## Table of net spin moment per atom and mean nearest-neighbour distance for films with (100) faces

For 8 films with (100) faces, the net spin moment per atom and mean nearest-neighbour distance were calculated with PBEsol in VASP 6.6.1 and are given in the table.

```
crystal        crystal structure    film  net moment per atom (μB)  mean nearest-neighbour distance (Å)
Fe4Co(100)                  C2/m  17.1 Å                       2.4                                2.389
MnFeCo(100)                 I4mm   5.6 Å                       2.3                                2.370
Mn2Fe3(100)                 C2/m   5.7 Å                       2.1                                2.345
CrFe4(100)                  C2/m   5.7 Å                       1.8                                2.343
Cr2SbAs(100)              Pmn2_1   5.5 Å                       1.5                                2.498
Fe2As(100)                P4/nmm   7.1 Å                       1.5                                2.398
EuRh2As2(100)             I4/mmm   4.0 Å                       1.4                                2.480
TaVO4(100)                  Cmmm  13.1 Å                       0.3                                1.913
```

The largest mean nearest-neighbour distance in the table is found for Cr2SbAs(100) (2.498 Å), the smallest for TaVO4(100) (1.913 Å). For these crystals, the net spin moment per atom shows no clear dependence on the mean nearest-neighbour distance.